The table gives effective electron mass, mean nearest-neighbour distance and band gap of 10 crystals that contain nitrogen. These are calculated values, obtained with PBE in VASP. Mean atomic mass is included for reference. It is derived from the formula alone.

```
crystal      structure  mean atomic mass (u)  electron mass (mₑ)  mean nearest-neighbour distance (Å)  band gap (eV)
Y4Sc2AlInN8         P1                    44               0.421                                 2.18           0.97
Sc2GaN3           Immm                    34               0.386                                 2.19           0.87
YSc4AlInN7        Imm2                    36               0.314                                 2.22           0.69
ScAl4Ga3N8        R-3m                    30               0.303                                 2.07           1.83
ScAl3Ga2N6        P3m1                    29               0.255                                 1.94           2.73
RbScCdN2         P-4m2                    54               0.253                                 2.42           0.37
ZnSiN2             R3m                    30               0.204                                 1.79           0.58
Sc2GaIn2N5         R3m                    46               0.187                                 2.26           1.56
ScGa3In2N6          Pm                    47               0.130                                 2.02           0.65
YInN2             C2/m                    58               0.079                                 2.37           0.42
```

The band gap ranges from 0.37 eV for RbScCdN2 to 2.73 eV for ScAl3Ga2N6. In most cases, a larger band gap goes with a lower mean atomic mass.

An exception: Sc2GaIn2N5 has a larger band gap than ZnSiN2 (1.56 eV, 0.58 eV), but a higher mean atomic mass (46 u, 30 u). Grouped by whether they contain gallium: mean band gap is 1.53 eV for the 5 that do and 0.61 eV for those that do not.